The table below gives the density and mean nearest-neighbour distance of 9 crystals that contain hydrogen. All values come from PET-OMAD-S+D3(BJ) calculations carried out in UPET 0.3.1.

```
crystal   structure  density (g/cm³)  mean nearest-neighbour distance (Å)
H3C8N2O2       P2_1             1.70                               1.2126
Mg3ReH7    P6_3/mmc             4.36                               1.8213
InHF2        P4/mmm             3.95                               1.9672
H3C4N           P-1             1.39                               1.1653
Ba3ReH7    P6_3/mmc             5.41                               2.0782
H5C9SClO        P-1             1.81                               1.2742
H2SeO3           P1             3.38                               1.2210
CdH2O2        P-3m1             5.16                               1.2415
Mg4H2O5       P-3m1             3.25                               1.6824
```

As a rule, though not without exception, the crystals with the larger mean nearest-neighbour distance also show the higher density. Compare InHF2 with CdH2O2. The mean nearest-neighbour distance of InHF2 is larger (1.9672 Å against 1.2415 Å), while its density is lower (3.95 g/cm³ against 5.16 g/cm³). A comparison of H5C9SClO with H2SeO3 gives one more exception. The mean nearest-neighbour distance is larger for H5C9SClO (1.2742 Å) than for H2SeO3 (1.2210 Å), but the density is lower for H5C9SClO (1.81 g/cm³) than for H2SeO3 (3.38 g/cm³). The mean density is 1.63 g/cm³ among the 3 crystals that contain carbon and 4.25 g/cm³ among the others.